For 8 crystals that contain arsenic I ran AM05 calculations in VASP 6.6.1. The table gives the resulting elastic constants C12. The mean atomic mass follows from the formula alone.

| crystal | structure | C12 (GPa) | mean atomic mass (u) |
|---|---|---|---|
| PtAs | NiAs type | 141.23 | 135.0 |
| BAs | zinc blende | 71.46 | 42.9 |
| GaAs | zinc blende | 46.83 | 72.3 |
| Ca3Ag3AsP2 | P-62m | 38.80 | 64.5 |
| TiAs | rock salt | 36.24 | 61.4 |
| Al3SbAs2 | I-4m2 | 25.87 | 58.8 |
| AlGa2As3 | I-4m2 | 23.99 | 65.2 |
| YAs | rock salt | 23.46 | 81.9 |

In this table the mean atomic mass does not follow the elastic constant C12 in any clear way. Of all entries, PtAs has the highest elastic constant C12 (141.23 GPa) and YAs the lowest (23.46 GPa).